# Computed density, maximum zone-centre phonon frequency without LO shift and minimum optical phonon frequency for a set of crystals of space group Amm2 that contain oxygen

I calculated the density, maximum zone-centre phonon frequency without LO shift and minimum optical phonon frequency of 9 crystals of space group Amm2 that contain oxygen with MACE-MPA-0+D3(BJ), using MACE 0.3.16, and the values are collected below. I list the mean atomic mass for reference. It comes from the formula, not from the calculations.

```
crystal     mean atomic mass (u)  density (g/cm³)  max. phonon at Γ, no LO shift (cm⁻¹)  min. optical phonon at Γ (cm⁻¹)
HfSnPb2O6                  80.76             9.48                                   744                              -80
BaHf2PbO6                  79.75             9.13                                   736                              -27
CsNbO3                     54.76             4.81                                   826                               76
BaTi2PbO6                  53.63             6.90                                   682                               34
Ba3Ti2SnO9                 51.36             6.30                                   701                               85
Ba2SrTi3O9                 43.32             5.65                                   787                              -87
Ba2CaTi3O9                 40.16             5.31                                   811                              -74
Zr3GeO8                    39.52             5.84                                   747                              -37
HfTiAl4O10                 30.89             4.81                                   859                              125
```

The maximum zone-centre phonon frequency without LO shift and the density tend to run against each other: a higher maximum zone-centre phonon frequency without LO shift mostly comes with a lower density. This does not hold for HfSnPb2O6 and BaTi2PbO6. With 744 cm⁻¹ against 682 cm⁻¹, HfSnPb2O6 has the higher maximum zone-centre phonon frequency without LO shift, yet its density is higher: 9.48 g/cm³ against 6.90 g/cm³. Negative entries in the phonon table mark imaginary frequencies. They show that the structure is not stable in this form.